## Mean nearest-neighbour distance and formation energy of crystals of space group P2_1/c that contain selenium

What this table holds is the mean nearest-neighbour distance and formation energy of 8 crystals of space group P2_1/c that contain selenium. None of it is measured: every value comes from PET-OMAD-S calculations run in UPET.

| crystal | mean nearest-neighbour distance (Å) | formation energy (eV/atom) |
|---|---|---|
| PdSeS | 2.2749 | -0.297 |
| CsBSe3 | 2.3567 | -0.583 |
| RuPSe | 2.3792 | -0.542 |
| Pt5Se4 | 2.4344 | -0.322 |
| MgBeSe4 | 2.4388 | -0.583 |
| TaInSe2S2 | 2.4823 | -0.523 |
| ZrHfSe4 | 2.6155 | -1.204 |
| CsGaSe3 | 2.6251 | -0.773 |

CsGaSe3 comes out with the largest mean nearest-neighbour distance in the table, 2.6251 Å, while PdSeS has the smallest, 2.2749 Å. On the whole, the larger the mean nearest-neighbour distance, the lower the formation energy, as a rule rather than without fail.

An exception is TaInSe2S2: its mean nearest-neighbour distance is larger than that of CsBSe3 (2.4823 Å against 2.3567 Å), yet its formation energy is higher (-0.523 eV/atom against -0.583 eV/atom). The mean nearest-neighbour distance of ZrHfSe4 is 2.6155 Å and that of CsGaSe3 is 2.6251 Å, about the same. Their formation energies, though, come out quite different: -1.204 eV/atom and -0.773 eV/atom.